The table below holds 10 point defects in crystals that contain iridium. Its columns give the substitution energy and change in volume per atom. The values come from calculations with PET-OMAD-S in UPET.

```
crystal     crystal structure                      defect  substitution energy (eV)  change in volume (%)
BaIr2P2                I4/mmm   S-doped, cell of 25 atoms                      0.80                -0.226
Ir                        fcc  Pd-doped, cell of 27 atoms                      0.36                 0.090
IrSnSe                 P2_1/c  In-doped, cell of 36 atoms                      0.60                 0.112
Sc4Ir7Si6               Im-3m  Zr-doped, cell of 34 atoms                      0.08                 0.241
IrTeSe                     R3  Bi-doped, cell of 24 atoms                     -0.20                 0.368
LiBeCuIr                F-43m  Zn-doped, cell of 32 atoms                     -0.19                 0.634
PdIr2                  I4/mmm  In-doped, cell of 27 atoms                      0.06                 1.210
Al8Cu2PtIr               C222  Sn-doped, cell of 36 atoms                      0.54                 1.242
Al3Cu2Ir                 Cmmm  Cd-doped, cell of 24 atoms                      0.81                 1.645
Al3Rh2Ir                 Cmmm  Cd-doped, cell of 24 atoms                      2.18                 1.885
```

- There is no clear tendency linking the substitution energy to the change in volume per atom here.
- Consider the 3 crystals that contain aluminium. Their substitution energy averages 1.18 eV. For all other crystals, the average is 0.22 eV.
- For S-doped BaIr2P2 and Cd-doped Al3Cu2Ir, the substitution energy nearly matches, at 0.80 eV and 0.81 eV. The change in volume per atom clearly does not, at -0.226 % and 1.645 %.

We treat only neutral defects. The energies assume atoms come from or go to the pure elements.